On the minimum direct gaps of crystals that contain tin

Calculations with vdW-DF in SIESTA yield the minimum direct gaps of 8 crystals that contain tin, which the table collects. The crystal structures had been relaxed beforehand with PBE. Mean atomic masses are given by the formula of each crystal and are not calculated results.

```
crystal     structure  minimum direct gap (eV)  mean atomic mass (u)
ZrSn2Pb3O9       Pmm2                     1.68                 72.95
HfSiGeSnO8         Cm                     2.63                 43.83
Sr2HfSnO6        I4/m                     3.97                 56.84
Sn2SeS         Pmn2_1                     1.22                 87.11
Ge2SnTe2Se       P3m1                     0.68                 99.69
Sr2ZrSnO6        Amm2                     2.67                 48.12
SnPb4SeS4        I4mm                     0.55                115.47
MgCdSn2O6          R3                     1.77                 47.01
```

The minimum direct gap ranges from 0.55 eV for SnPb4SeS4 to 3.97 eV for Sr2HfSnO6. The minimum direct gap and the mean atomic mass mostly move in opposite directions: crystals with a larger minimum direct gap usually show a lower mean atomic mass. The tendency does not hold for Sr2HfSnO6 and HfSiGeSnO8. Although Sr2HfSnO6 has a larger minimum direct gap (3.97 eV, compared with 2.63 eV), its mean atomic mass is higher: 56.84 u against 43.83 u. The 3 crystals that contain selenium have a mean minimum direct gap of 0.82 eV, the others one of 2.54 eV.